For 9 potassium vacancies in crystals that contain fluorine I calculated the maximum gap near the Fermi level and maximum atomic spin moment with PBEsol, using VASP 6.6.1, and collected the results below.

| crystal | crystal structure | defect | max. gap near the Fermi level (eV) | max. spin moment of an atom (μB) |
|---|---|---|---|---|
| KAlF4 | P4/mbm | K vacancy, cell of 23 atoms | 7.3 | 0.08 |
| KMgF3 | cubic perovskite | K vacancy, cell of 34 atoms | 7.2 | 0.05 |
| K2NaAlF6 | Fm-3m | K vacancy, cell of 39 atoms | 7.1 | 0.04 |
| KBe2BO3F2 | R32 | K vacancy, cell of 35 atoms | 6.5 | 0.10 |
| K2GeF6 | P-3m1 | K vacancy, cell of 26 atoms | 6.2 | 0.06 |
| CsKF2 | P4/mmm | K vacancy, cell of 31 atoms | 5.4 | 0.07 |
| RbKAlAgF6 | F-43m | K vacancy, cell of 39 atoms | 3.5 | 0.19 |
| K2PtF6 | P-3m1 | K vacancy, cell of 26 atoms | 2.6 | 0.17 |
| CsKNiF6 | F-43m | K vacancy, cell of 35 atoms | 1.6 | 0.13 |

The largest maximum gap near the Fermi level belongs to the K vacancy in KAlF4 (7.3 eV), the smallest to the K vacancy in CsKNiF6 (1.6 eV). Maximum atomic spin moment and maximum gap near the Fermi level tend to move in opposite directions here. The crystals with a larger maximum atomic spin moment mostly show a smaller maximum gap near the Fermi level. The K vacancy in KAlF4 and the K vacancy in K2NaAlF6 go against this. The K vacancy in KAlF4 has the larger maximum atomic spin moment of the two (0.08 μB against 0.04 μB), yet its maximum gap near the Fermi level is larger: 7.3 eV against 7.1 eV.